## The minimum direct gap, formation energy, effective hole mass and effective electron mass of crystals that contain gallium from calculation

The table lists the calculated minimum direct gap, formation energy, effective hole mass and effective electron mass of 9 crystals that contain gallium, obtained with PBEsol in Quantum ESPRESSO. Calculations of this kind do not establish that each of these crystals can be prepared, and some are purely hypothetical.

| crystal | minimum direct gap (eV) | formation energy (eV/atom) | hole mass (mₑ) | electron mass (mₑ) |
|---|---|---|---|---|
| SrLaGaO4 (I4mm) | 3.51 | −2.818 | 2.3 | 0.6 |
| Ga8GeSnO16 (P-1) | 2.19 | −1.881 | 3.1 | 0.3 |
| GaInBi2O6 (P-6m2) | 1.89 | −1.416 | 1.3 | 0.4 |
| YGa2InN4 (P-42m) | 1.34 | −0.590 | 1.6 | 0.2 |
| GaInBN3 (P3m1) | 0.83 | −0.168 | 0.4 | 0.2 |
| Al2GaP2N (Imm2) | 0.77 | −0.501 | 0.3 | 0.2 |
| Ga2BiN3 (Cm) | 0.75 | 0.005 | 1.4 | 0.4 |
| Ga4In3P7 (R3m) | 0.72 | −0.287 | 0.2 | 0.1 |
| Al2Ga2B3As7 (I-4m2) | 0.56 | −0.035 | 0.2 | 0.3 |

Where the formation energy is higher, the minimum direct gap is mostly smaller. Compared with Al2GaP2N, GaInBN3 has the higher formation energy (−0.168 eV/atom against −0.501 eV/atom), yet its minimum direct gap is larger, at 0.83 eV against 0.77 eV. The 3 crystals that contain oxygen have a mean formation energy of −2.038 eV/atom, the others one of −0.263 eV/atom. The formation energy is highest for Ga2BiN3 (0.005 eV/atom) and lowest for SrLaGaO4 (−2.818 eV/atom).